**Crystals of space group P-6m2 compared by density of states near the Fermi level, Fermi velocity and volume per atom**

The table lists the density of states near the Fermi level, Fermi velocity and volume per atom of 6 crystals of space group P-6m2, calculated with LDA in the unnamed plane-wave code. The mean atomic mass is obtained from the formula alone and is not an outcome of the calculations.

| crystal | DOS within 0.2 eV of the Fermi level (states/eV per atom) | mean Fermi velocity (×10⁵ m/s) | volume per atom (Å³) | mean atomic mass (u) |
|---|---|---|---|---|
| MnFe3 | 1.1 | 3.338 | 9.65 | 55.6 |
| Fe2SeS | 0.9 | 2.681 | 12.37 | 55.7 |
| HfWN2 | 0.2 | 2.850 | 10.57 | 97.6 |
| NiAu2Pt | 1.0 | 3.399 | 14.65 | 161.9 |
| Au2PdPt | 0.5 | 6.314 | 15.51 | 173.9 |
| Au2PtIr | 1.2 | 3.084 | 15.47 | 195.3 |

Crystals with a larger volume per atom tend to have a higher mean atomic mass. Compare Fe2SeS (volume per atom 12.37 Å³, mean atomic mass 55.7 u) with HfWN2 (volume per atom 10.57 Å³, mean atomic mass 97.6 u). The volume per atom is larger for Fe2SeS, but the mean atomic mass is lower, contrary to the tendency. The volume per atom is largest for Au2PdPt (15.51 Å³) and smallest for MnFe3 (9.65 Å³). The mean volume per atom is 15.21 Å³ for the 3 crystals that contain platinum and 10.86 Å³ for all others.